### Calculated mean nearest-neighbour distance and band gap of crystals of two elements

Listed below are 11 crystals of two elements with their mean nearest-neighbour distance and band gap. These are calculated values, obtained with SCAN+rVV10 in VASP 6.6.1. The column for mean atomic mass requires no calculation, since it follows from the formula.

| crystal | structure | mean nearest-neighbour distance (Å) | band gap (eV) | mean atomic mass (u) |
|---|---|---|---|---|
| Pd2Si | P-62m | 2.4439 | 0.0 | 80.31 |
| InAs | zinc blende | 2.6309 | 0.0 | 94.87 |
| HfS2 | CdI2 type | 2.5293 | 1.3 | 80.87 |
| CoPt | P4/mmm | 2.6285 | 0.0 | 127.01 |
| Bi2Te3 | R-3m | 3.1033 | 0.3 | 160.15 |
| BeSe | P-3m1 | 2.2225 | 3.4 | 43.99 |
| ZnTe | zinc blende | 2.6232 | 1.7 | 96.49 |
| TiO2 | rutile | 1.9485 | 2.2 | 26.62 |
| SiF3 | Fm-3m | 1.7552 | 4.4 | 21.27 |
| CdS | rock salt | 2.7159 | 0.6 | 72.23 |
| Au3Rh | Cu3Au type | 2.8291 | 0.0 | 173.45 |

The band gap and the mean atomic mass tend to move in opposite directions: crystals with a larger band gap mostly show a lower mean atomic mass. For ZnTe and Pd2Si the tendency is reversed. The band gap is 1.7 eV for ZnTe and 0.0 eV for Pd2Si, while the mean atomic mass is 96.49 u and 80.31 u, so that the mean atomic mass of ZnTe is higher despite its larger band gap.